VASP 6.6.1 calculations with LDA give the ionisation energy, electron affinity and surface energy of the 9 films with (010) faces listed here.

```
crystal           crystal structure    film  ionisation energy (eV)  electron affinity (eV)  surface energy (J/m²)
Ge5Te4S(010)                     Cm   4.1 Å                    4.71                   4.247                   0.36
Ga2Te3(010)                      Cc  14.2 Å                    5.06                   4.641                   0.45
Sb4Te3S3(010)                  C2/m   8.2 Å                    5.07                   4.301                   0.40
ZnCd2Hg3Te6(010)                 Cm  20.2 Å                    5.10                   4.548                   0.28
Al3GaSbAs3(010)                  Cm   6.1 Å                    5.32                   5.225                   0.85
Al2Ga3P5(010)                    Cm   7.7 Å                    5.67                   4.532                   1.02
NbAlO4(010)                    Cmmm  12.9 Å                    7.35                   5.819                   0.64
ZrHfO4(010)                      Pc   5.0 Å                    7.54                   4.101                   1.98
TiO2(010)                      Pnma   9.2 Å                    7.65                   4.645                   0.71
```

Ionisation energy and surface energy tend to increase together across the table. Compared with Ga2Te3(010), ZnCd2Hg3Te6(010) has a higher ionisation energy, 5.10 eV against 5.06 eV, but a lower surface energy, 0.28 J/m² against 0.45 J/m². The trend also fails for NbAlO4(010) versus Al3GaSbAs3(010), where the higher ionisation energy of NbAlO4(010) (7.35 eV vs. 5.32 eV) is accompanied by a lower surface energy (0.64 J/m² vs. 0.85 J/m²). Extremes of ionisation energy: TiO2(010) at 7.65 eV and Ge5Te4S(010) at 4.71 eV.